The 14 point defects in crystals that contain carbon in this table are compared by distance to the site's neighbours, maximum gap near the Fermi level and change in volume per atom. The calculations used r2SCAN and were run in VASP 6.6.1.

```
crystal    crystal structure                                                               defect  mean distance to neighbours (Å)  max. gap near the Fermi level (eV)  change in volume (%)
ScAlCO                  R-3m                                           As-doped, cell of 32 atoms                           2.2989                                 0.5                  3.83
Sc4C3                  I-43d                                           Na-doped, cell of 28 atoms                           2.4523                                 0.6                 −0.07
K2PtC2                 P-3m1                                           Cu-doped, cell of 30 atoms                           1.8872                                 0.8                 −0.28
Si3SnC4                P-43m                                            B-doped, cell of 32 atoms                           2.0366                                 1.0                  1.26
Mg2C3                   Pnnm                                                              16.7% O                           1.9913                                 1.1                  1.28
TiSiC2                   R3m                                            P-doped, cell of 28 atoms                           2.2898                                 1.2                  3.58
Si4GeC5                 Imm2                                                              12.5% B                           1.7438                                 1.4                 −3.22
Al4C3                   R-3m  N-doped, −1.5% biaxial strain in the (0001) plane, cell of 28 atoms                           1.9108                                 1.4                 −0.34
HfSiC2                   R3m                                           Ga-doped, cell of 28 atoms                           2.1460                                 1.6                  1.21
SiCO4                 I4_1md                                            P-doped, cell of 24 atoms                           1.5918                                 1.7                  3.62
CaC2                    C2/c                                            P-doped, cell of 24 atoms                           1.6103                                 1.7                  1.59
CaCd2C3N6               C2/m                                                              16.7% O                           1.2168                                 2.2                  8.44
SiC                 wurtzite                                                                25% N                           1.8912                                 2.3                 −1.78
Na2MgC2O6                R-3                                           Si-doped, cell of 44 atoms                           1.5615                                 5.2                  2.20
```

There is a general tendency for the maximum gap near the Fermi level to be smaller where the distance to the site's neighbours is larger. Compare Ga-doped HfSiC2 (distance to the site's neighbours 2.1460 Å, maximum gap near the Fermi level 1.6 eV) with Cu-doped K2PtC2 (distance to the site's neighbours 1.8872 Å, maximum gap near the Fermi level 0.8 eV). The distance to the site's neighbours is larger for Ga-doped HfSiC2, but the maximum gap near the Fermi level is larger, contrary to the tendency. With distances to the site's neighbours of 1.5918 Å and 1.5615 Å, P-doped SiCO4 and Si-doped Na2MgC2O6 are almost equal in distance to the site's neighbours. Their maximum gaps near the Fermi level, 1.7 eV and 5.2 eV, are not.